The table lists mean nearest-neighbour distance and band gap for 13 crystals of space group P2/m that contain oxygen. I calculated all values with r2SCAN in VASP 6.6.1.

```
crystal     mean nearest-neighbour distance (Å)  band gap (eV)
Ag4OF                                    2.3411           0.00
TiNbV2O8                                 1.9352           0.00
InCu7O4                                  1.8960           0.16
Y4S3O3                                   2.4112           1.18
LaYCu2O4                                 1.9425           2.62
Hf3TiO8                                  2.0287           2.73
Hf3GeO8                                  1.9942           3.18
Mg4TiSnO8                                2.0033           3.25
Hf3SnO8                                  2.0730           3.83
BaSrHfSnO6                               2.2132           4.23
Mg4ZrSnO8                                2.0303           4.28
Mg4HfSnO8                                2.0283           4.34
Mg7ZnO8                                  2.0949           4.68
```

Of all entries, Y4S3O3 has the largest mean nearest-neighbour distance (2.4112 Å) and InCu7O4 the smallest (1.8960 Å). The mean nearest-neighbour distance does not track the band gap here, as far as I can see. Replacing one element by the next in its group gives no steady trend in the mean nearest-neighbour distance: Mg4TiSnO8 2.0033 Å, Mg4ZrSnO8 2.0303 Å, Mg4HfSnO8 2.0283 Å.